**A table of band gap and ionisation energy for films that contain bismuth**

We calculated the band gap and ionisation energy of 11 films that contain bismuth with PBE, using GPAW 26.7.0, and list them in the table.

| crystal | crystal structure | film | band gap (eV) | ionisation energy (eV) |
|---|---|---|---|---|
| SrCa2BiP(110) | – | 9 Å, Bi at the surface | 0.198 | 3.57 |
| Zr2Rh2BiSb(11-20) | R3m | 4.5 Å | 0.306 | 4.05 |
| InBi(110) | – | 10 Å, Bi at the surface | 0.196 | 4.17 |
| TlBiSeS(100) | C2/m | 7.5 Å | 0.909 | 4.39 |
| GaInBiAs(11-20) | R3m | 8.9 Å | 0.509 | 4.46 |
| AlGa3Bi2As2(010) | Cm | 10.8 Å | 0.444 | 4.52 |
| ZnSiBi2(11-20) | R3m | 4.5 Å | 0.456 | 4.61 |
| Bi2SeO2(100) | I4/mmm | 7.9 Å | 1.469 | 4.93 |
| Bi2Se3(100) | Pnma | 11.7 Å | 1.008 | 5.37 |
| BiSbSe3(100) | Pnma | 5.8 Å | 0.923 | 5.40 |
| AlBiO3(11-20) | R3c | 10.8 Å | 2.367 | 5.72 |

On the whole, the ionisation energy is higher where the band gap is larger, although the rule is not strict. Not every pair fits, however. Compared with AlGa3Bi2As2(010), TlBiSeS(100) has the larger band gap, 0.909 eV against 0.444 eV, and still its ionisation energy of 4.39 eV is lower than the 4.52 eV of AlGa3Bi2As2(010).